Calculated mean nearest-neighbour distance and surface energy of films with (001) faces that contain molybdenum

The table contains 8 films with (001) faces that contain molybdenum. For each crystal it shows the mean nearest-neighbour distance and surface energy, calculated with PBEsol in GPAW.

\begin{tabular}{lrrrr}
\hline
crystal & crystal structure & film & mean nearest-neighbour distance (Å) & surface energy (J/m²) \\
\hline
CaMoO4(001) & I4\_1/a & 11.3 Å & 1.867 & 0.48 \\
BaMoS4(001) & I4\_1/a & 12.2 Å & 2.345 & 0.18 \\
WMo2Si6(001) & C222 & 6.6 Å & 2.522 & 2.25 \\
MoSi2(001) & I4/mmm & 7.8 Å & 2.527 & 2.58 \\
MoGe2(001) & Pnma & 8.5 Å & 2.568 & 2.43 \\
W3Mo2(001) & C2/m & 5.0 Å & 2.582 & 3.68 \\
W2Mo(001) & I4/mmm & 9.5 Å & 2.644 & 4.35 \\
PtMo(001) & Pmma & 9.8 Å & 2.691 & 2.55 \\
\hline
\end{tabular}

Crystals with a larger mean nearest-neighbour distance mostly have a higher surface energy as well. This is a tendency, not a strict rule. PtMo(001) and W3Mo2(001) do not follow this tendency. PtMo(001) has the larger mean nearest-neighbour distance (2.691 Å against 2.582 Å), but its surface energy is lower (2.55 J/m² against 3.68 J/m²). Of all crystals in the table, PtMo(001) has the largest mean nearest-neighbour distance and CaMoO4(001) the smallest.